### Table of gap between filled and empty levels, defect formation energy and maximum shift of a host atom for point defects in crystals that contain sulfur

The table lists the gap between filled and empty levels, defect formation energy and maximum shift of a host atom of 14 point defects in crystals that contain sulfur, calculated with PBEsol in VASP.

| crystal | crystal structure | defect | gap between filled and empty levels (eV) | defect formation energy (eV) | max. shift of a host atom (Å) |
|---|---|---|---|---|---|
| PtS | P4_2/mmc | Pt vacancy, −1% biaxial strain in the (001) plane, cell of 31 atoms | 0.00 | 1.95 | 0.176 |
| NaYbS2 | R-3m | Xe interstitial, cell of 29 atoms | 1.87 | 5.38 | 2.197 |
| NaYS2 | R-3m | Na interstitial, cell of 29 atoms | 0.00 | 1.37 | 0.417 |
| MgZn4SeS4 | R3m | S vacancy (site 4 of 4), cell of 29 atoms | 1.46 | 3.78 | 0.567 |
| Zn5SeS4 | R3m | S vacancy (site 4 of 4), cell of 29 atoms | 1.42 | 3.75 | 0.550 |
| AlTlSeS | R3m | Tl-on-Al antisite, cell of 28 atoms | 0.03 | 2.47 | 0.229 |
| HfSiS | P4/nmm | Si vacancy, −1% biaxial strain in the (001) plane, cell of 23 atoms | 0.00 | 2.23 | 0.078 |
| CoSbS | P2_13 | Sb-on-S antisite, cell of 24 atoms | 0.00 | 2.13 | 0.138 |
| CdZnS2 | R3m | S vacancy (next to 1 Cd and 3 Zn), cell of 27 atoms | 1.72 | 3.28 | 1.058 |
| Cd2SeS | P3m1 | Se-on-S antisite (site 2 of 2), cell of 32 atoms | 0.64 | 0.13 | 0.091 |
| Cd2HgS3 | P3m1 | Hg-on-Cd antisite (site 2 of 2), cell of 24 atoms | 0.22 | 0.90 | 0.020 |
| ZrHfS4 | – | Hf-on-Zr antisite, sheet, cell of 36 atoms | 1.03 | −0.09 | 0.022 |
| MgS | P6_3mc | H interstitial, cell of 33 atoms | 0.78 | 2.03 | 0.043 |
| ZnS | P6_3mc | S vacancy (site 1 of 3), cell of 35 atoms | 2.02 | 2.02 | 0.538 |

The maximum shift of a host atom and the defect formation energy tend to rise together. Where the maximum shift of a host atom is larger, the defect formation energy is mostly higher. The tendency does not hold for the Na interstitial in NaYS2 and the Si vacancy in HfSiS. Although the Na interstitial in NaYS2 has the larger maximum shift of a host atom, 0.417 Å against 0.078 Å, its defect formation energy of 1.37 eV is lower than the 2.23 eV of the Si vacancy in HfSiS. The energies given are for neutral defects. Atoms added or removed are exchanged with the pure elements.